The table below lists the band gap and elastic constant C12 of 16 crystals that contain fluorine, all calculated with PBEsol in Quantum ESPRESSO.

```
crystal          structure  band gap (eV)  C12 (GPa)
YOF                   R-3m            5.0     104.91
BaCdF4                R-3m            3.8      76.38
LaTeF               P4/nmm            0.4      56.57
SnNF          half-Heusler            0.4      52.14
BaSrF4              P4/mmm            6.5      46.57
LiTlGeF6             F-43m            4.4      38.58
LaH2F               P6/mmm            2.3      33.00
BaYSe2F             P4/mmm            1.4      29.73
Rb2MgF4             I4/mmm            6.4      28.67
NaHgF2                R-3m            0.0      27.03
CsCaF3    cubic perovskite            7.1      26.37
Cs2SiF6              Fm-3m            7.2      13.89
CaIF                P4/nmm            4.1      11.69
K3SF                 Pm-3m            2.5       8.68
NaSbF6               Fm-3m            5.0       5.73
KBaF3     cubic perovskite            4.4       4.43
```

The band gap does not follow the elastic constant C12 in any recognisable pattern across this set. The elastic constant C12 ranges from 4.43 GPa for KBaF3 up to 104.91 GPa for YOF.